For 13 boron-doped crystals, the distance to the site's neighbours and change in volume per atom were calculated with PET-MAD-S 1.6, using UPET 0.3.1, and the results are collected in the following table.

| crystal | crystal structure | defect | mean distance to neighbours (Å) | change in volume (%) |
|---|---|---|---|---|
| WMoN2 | P3m1 | B-doped, cell of 32 atoms | 2.18 | 1.006 |
| Hf2TiC3 | I4/mmm | B-doped, cell of 30 atoms | 2.33 | 0.745 |
| Si2Sn | P-3m1 | B-doped, cell of 24 atoms | 2.23 | -3.464 |
| SiGeO4 | Cmmm | B-doped, cell of 48 atoms | 1.97 | 1.194 |
| Ge3Sn2C | P3m1 | B-doped, cell of 24 atoms | 2.05 | 0.492 |
| HfNbC2 | R-3m | B-doped, cell of 28 atoms | 2.30 | 0.724 |
| MoN | WC type | B-doped, cell of 36 atoms | 2.21 | 0.559 |
| TiC | rock salt | B-doped, cell of 32 atoms | 2.22 | 0.636 |
| Si11Ge | C2 | B-doped, cell of 36 atoms | 2.07 | -2.379 |
| TaC | I4/mmm | B-doped, −1.6% biaxial strain in the (001) plane, cell of 32 atoms | 2.20 | 0.183 |
| WN | wurtzite | B-doped, cell of 36 atoms | 2.42 | -0.263 |
| SiGe3 | P-4m2 | B-doped, cell of 32 atoms | 2.14 | -2.775 |
| Zr2SnC | P6_3/mmc | B-doped, cell of 32 atoms | 2.35 | 0.746 |

The largest change in volume per atom in the table is found for B-doped SiGeO4, at 1.194 %, and the smallest change in volume per atom for B-doped Si2Sn, at -3.464 %. If the crystals are sorted by distance to the site's neighbours, the values of change in volume per atom show no recognisable trend.